Overview of crystals that contain nitrogen with calculated mean nearest-neighbour distance, band gap, effective electron mass and density

This table gives calculated values, not measured ones: the mean nearest-neighbour distance, band gap, effective electron mass and density of 7 crystals that contain nitrogen, obtained with LAK in VASP 6.6.1.

```
crystal	mean nearest-neighbour distance (Å)	band gap (eV)	electron mass (mₑ)	density (g/cm³)
LaZrNO2 (Pmma)	2.17	1.8	0.577	6.2
Li4BrN (R-3m)	2.11	2.5	0.428	2.4
Li4IN (R-3m)	2.18	2.4	0.417	2.9
ScAlIn2N4 (Cm)	2.03	1.9	0.220	5.2
AlGaInN3 (P3m1)	1.95	1.4	0.175	5.5
AlIn3N4 (R-3m)	2.25	1.4	0.141	7.5
AlIn3N4 (Pm)	2.04	1.0	0.124	6.1
```

A larger band gap tends to go with a larger effective electron mass in this table. Counter to this tendency, the effective electron mass of Li4IN (0.417 mₑ) is smaller than that of LaZrNO2 (0.577 mₑ), even though the band gap of Li4IN is larger (2.4 eV vs 1.8 eV).